For 12 crystals that contain sulfur I give here the band gap, mean nearest-neighbour distance and formation energy. The values come from my own calculations with PBEsol, run in VASP 6.6.1.

\begin{tabular}{lrrrr}
\hline
crystal & structure & band gap (eV) & mean nearest-neighbour distance (Å) & formation energy (eV/atom) \\
\hline
Zn3Be2Se2S3 & R3m & 2.01 & 2.261 & -0.781 \\
Na5InS4 & P2\_1/m & 1.98 & 2.620 & -1.023 \\
Mg3Zn2S5 & Immm & 1.25 & 2.530 & -1.101 \\
ZnIn2Se2S2 & Cmm2 & 0.97 & 2.415 & -0.596 \\
LiAuS2 & Pnnm & 0.95 & 2.440 & -0.518 \\
Na4TiZn2SnSe6S2 & Cm & 0.55 & 2.507 & -0.832 \\
Ag3SBr & Fmm2 & 0.33 & 2.511 & -0.160 \\
In2CuAgS4 & P-4m2 & 0.00 & 2.411 & -0.465 \\
Sn2Pb2TeSeS2 & Pc & 0.00 & 2.902 & -0.438 \\
InHgS2 & P6\_3/mmc & 0.00 & 2.712 & -0.334 \\
MnAg2SnS4 & I-42m & 0.00 & 2.409 & -0.308 \\
NiS3 & Pmmm & 0.00 & 2.369 & 0.009 \\
\hline
\end{tabular}

A higher formation energy mostly goes with a smaller band gap in this table. The band gap of Ag3SBr is larger than that of In2CuAgS4 (0.33 eV against 0.00 eV), even though Ag3SBr has the higher formation energy (-0.160 eV/atom against -0.465 eV/atom). Band gaps calculated with PBEsol are usually smaller than measured ones.